**Computed mean nearest-neighbour distance, surface energy and work function for films with (10-10) faces**

This table covers 10 films with (10-10) faces. For each it gives mean nearest-neighbour distance, surface energy and work function, as calculated with PBE using GPAW.

| crystal | crystal structure | film | mean nearest-neighbour distance (Å) | surface energy (J/m²) | work function (eV) |
|---|---|---|---|---|---|
| KAu2(10-10) | P6_3/mmc | 15.0 Å | 3.0387 | 0.324 | 2.7 |
| Al2In(10-10) | CdI2 type | 13.3 Å | 2.8593 | 0.276 | 4.0 |
| Li5Bi(10-10) | R32 | 6.1 Å | 2.8313 | 0.363 | 2.9 |
| AlGa(10-10) | R-3m | 8.4 Å | 2.7934 | 0.587 | 4.0 |
| Ta2V3Si(10-10) | P6_3/mmc | 8.6 Å | 2.5390 | 2.742 | 4.3 |
| Al6CuPt2(10-10) | P-3m1 | 3.6 Å | 2.4479 | 1.470 | 4.2 |
| Al6Cu2Ru(10-10) | P-3m1 | 3.5 Å | 2.4365 | 1.423 | 4.1 |
| Fe2Si(10-10) | P-3m1 | 6.8 Å | 2.3677 | 2.131 | 4.6 |
| ZrTi2N3(10-10) | P-3m1 | 8.0 Å | 2.0353 | 2.521 | 4.0 |
| NbVC2(10-10) | R-3m | 5.3 Å | 1.9727 | 3.102 | 4.2 |

At 4.6 eV, the work function of Fe2Si(10-10) is the largest here. The work function of KAu2(10-10), 2.7 eV, is the smallest. In general, the higher the surface energy, the larger the work function. Compare NbVC2(10-10) and Fe2Si(10-10). The surface energy is higher for NbVC2(10-10) (3.102 J/m²) than for Fe2Si(10-10) (2.131 J/m²). The work function is smaller for NbVC2(10-10) (4.2 eV) than for Fe2Si(10-10) (4.6 eV).